Below you will find 11 elemental crystals. Their Fermi velocity, mean nearest-neighbour distance and density of states near the Fermi level were calculated with PBEsol, and VASP was the program used.

| crystal | structure | mean Fermi velocity (×10⁵ m/s) | mean nearest-neighbour distance (Å) | DOS within 0.2 eV of the Fermi level (states/eV per atom) |
|---|---|---|---|---|
| Nb | P6/mmm | 4.653 | 2.65 | 0.92 |
| Ga | Cmcm | 13.044 | 2.69 | 0.35 |
| Ag | R-3m | 13.180 | 2.85 | 0.27 |
| V | fcc | 3.512 | 2.67 | 1.70 |
| Tc | fcc | 6.941 | 2.71 | 1.08 |
| Dy | R-3m | 0.544 | 3.48 | 7.34 |
| Mg | R-3m | 10.226 | 3.17 | 0.39 |
| Rb | fcc | 7.181 | 4.97 | 0.90 |
| Sr | P6_3/mmc | 2.353 | 4.18 | 1.28 |
| Bi | I4_1/amd | 14.762 | 3.24 | 0.53 |
| Sb | P6/mmm | 15.334 | 3.06 | 0.55 |

Next, compare Fermi velocity and density of states near the Fermi level. In this table, a higher Fermi velocity usually goes along with a lower density of states near the Fermi level. Not every pair follows it. Compare Sb and Ga: the Fermi velocity of Sb is 15.334 ×10⁵ m/s, that of Ga is 13.044 ×10⁵ m/s, but for the density of states near the Fermi level we find 0.55 states/eV per atom for Sb and 0.35 states/eV per atom for Ga, so the density of states near the Fermi level of Sb is higher. The highest density of states near the Fermi level belongs to Dy, at 7.34 states/eV per atom. At the other end sits Ag, whose density of states near the Fermi level of 0.27 states/eV per atom is the lowest in the table.